Shortest interatomic distance, c/a ratio and density of crystals of two elements

Calculated values, PBEsol in the unnamed code: shortest interatomic distance, c/a ratio and density for 10 crystals of two elements, one row per crystal.

| crystal | structure | shortest distance (Å) | c/a | density (g/cm³) |
|---|---|---|---|---|
| ZnS | wurtzite | 2.319 | 1.64 | 4.2 |
| MgBr2 | CdI2 type | 2.646 | 1.61 | 3.7 |
| ZrSe2 | CdI2 type | 2.655 | 1.59 | 6.1 |
| PtTe2 | P-3m1 | 2.675 | 1.24 | 10.8 |
| PtS2 | CdI2 type | 2.374 | 1.23 | 8.9 |
| SnO | litharge | 2.211 | 1.21 | 6.9 |
| WC | P-6m2 | 2.191 | 0.98 | 15.8 |
| RuO2 | rutile | 1.933 | 0.69 | 7.2 |
| MgH2 | rutile | 1.928 | 0.67 | 1.4 |
| Ta4N5 | I4/m | 2.069 | 0.62 | 13.3 |

I see a tendency for the shortest interatomic distance to be larger where the c/a ratio is larger. ZnS and PtTe2 do not fit the trend: c/a ratio 1.64 against 1.24, yet shortest interatomic distance 2.319 Å against 2.675 Å, so the shortest interatomic distance of ZnS is smaller.